Elastic constant C12, shear modulus and longitudinal speed of sound of crystals of three elements

Each row of the table belongs to one of 9 crystals of three elements and gives elastic constant C12, shear modulus and longitudinal speed of sound, calculated with PBEsol in VASP.

| crystal | structure | C12 (GPa) | shear modulus (GPa) | longitudinal speed of sound (km/s) |
|---|---|---|---|---|
| Ba2RuH6 | Fm-3m | 26.0 | 21.15 | 3.80 |
| Ge2SeS | R-3m | 28.5 | 51.34 | 5.12 |
| ZnHg2S3 | P3m1 | 47.3 | 19.09 | 3.66 |
| Ba2SnO4 | I4/mmm | 53.2 | 54.57 | 5.22 |
| InAlN2 | P-4m2 | 61.0 | 78.71 | 7.01 |
| Al2CuSe4 | spinel | 64.0 | 25.38 | 4.69 |
| ZnGeN2 | P3m1 | 118.2 | 80.12 | 6.69 |
| Fe3GeC | Pm-3m | 120.3 | 155.35 | 7.62 |
| Hf5GeN8 | F-43m | 163.7 | 108.49 | 6.03 |

Of the crystals in the table, Fe3GeC has the highest longitudinal speed of sound, 7.62 km/s, and ZnHg2S3 the lowest longitudinal speed of sound, 3.66 km/s. The shear modulus and the longitudinal speed of sound tend to rise together: a crystal whose shear modulus is higher usually has a higher longitudinal speed of sound. Hf5GeN8 runs against this: its shear modulus is higher than that of InAlN2 (108.49 GPa against 78.71 GPa), yet its longitudinal speed of sound, 6.03 km/s, is lower than the 7.01 km/s of InAlN2. A mean longitudinal speed of sound of 6.58 km/s belongs to the 3 crystals that contain nitrogen. For the remaining crystals it is 5.02 km/s.